Values of mean nearest-neighbour distance and formation energy for crystals of space group P4/nmm

Values of mean nearest-neighbour distance and formation energy are given for 7 crystals of space group P4/nmm. They were obtained from PBE calculations run in GPAW. The mean atomic mass is fixed by the formula and does not depend on the calculations.

| crystal | mean nearest-neighbour distance (Å) | mean atomic mass (u) | formation energy (eV/atom) |
|---|---|---|---|
| BaCuOF | 2.419 | 59.0 | −1.928 |
| BaSrF4 | 2.612 | 50.2 | −3.873 |
| NbSiAs | 2.619 | 65.3 | −0.607 |
| TaNb | 2.865 | 136.9 | −0.001 |
| CsLiBr2 | 2.873 | 74.9 | −1.764 |
| NaAgSe | 2.874 | 69.9 | −0.616 |
| NaAuSe | 2.915 | 99.6 | −0.457 |

NaAuSe has the largest mean nearest-neighbour distance in the table, 2.915 Å. The smallest is that of BaCuOF, 2.419 Å. Crystals with a larger mean nearest-neighbour distance tend to have a higher mean atomic mass. A deviation: NaAgSe has mean nearest-neighbour distance 2.874 Å and mean atomic mass 69.9 u, while TaNb has mean nearest-neighbour distance 2.865 Å and mean atomic mass 136.9 u. Although the mean nearest-neighbour distance of NaAgSe is larger, its mean atomic mass is lower. TaNb and CsLiBr2 have almost the same mean nearest-neighbour distance (2.865 Å and 2.873 Å) but clearly different mean atomic mass (136.9 u and 74.9 u).